Computed values for crystals of space group C2/m: density and volume per atom

The table summarizes PBEsol results from VASP 6.6.1 for the density and volume per atom of 12 crystals of space group C2/m. The mean atomic mass is included for reference. It follows from the formula and is not an outcome of the calculations.

```
crystal     density (g/cm³)  volume per atom (Å³)  mean atomic mass (u)
BaSrMg4Sb4              4.4                30.712                 80.92
NaLi2Y3S6               3.3                20.497                 41.33
Hf4ZnSn                12.3                20.134                149.68
Na2Ag4S3                5.4                19.609                 63.74
Pt6SiGe3               15.0                15.646                141.65
BaW2O6                  7.4                14.961                 66.78
W3Si4Ge2               10.7                13.892                 89.90
CoNi2Pt3               16.2                13.022                126.93
MgH4Cl2O2               2.0                12.395                 14.58
ZrTa2C3                11.8                11.475                 81.53
Mg3ZnF8                 3.6                11.089                 24.19
FeNiW4B4               14.6                10.158                 89.31
```

The density spans from 2.0 g/cm³ for MgH4Cl2O2 up to 16.2 g/cm³ for CoNi2Pt3. Looking down the table, the crystals with a higher density mostly show a higher mean atomic mass as well.

CoNi2Pt3 does not fit this tendency: its density is higher than that of Hf4ZnSn (16.2 g/cm³ against 12.3 g/cm³), yet its mean atomic mass is lower (126.93 u against 149.68 u). A volume per atom of 20.134 Å³ for Hf4ZnSn, against 13.022 Å³ for CoNi2Pt3, is why Hf4ZnSn ends up less dense even though its atoms are heavier. Density is mean atomic mass divided by volume per atom, and here the volume difference outweighs the mass difference. Taken as a group, the 3 crystals that contain magnesium show a mean density of 3.3 g/cm³. For the remaining crystals the mean is 10.7 g/cm³.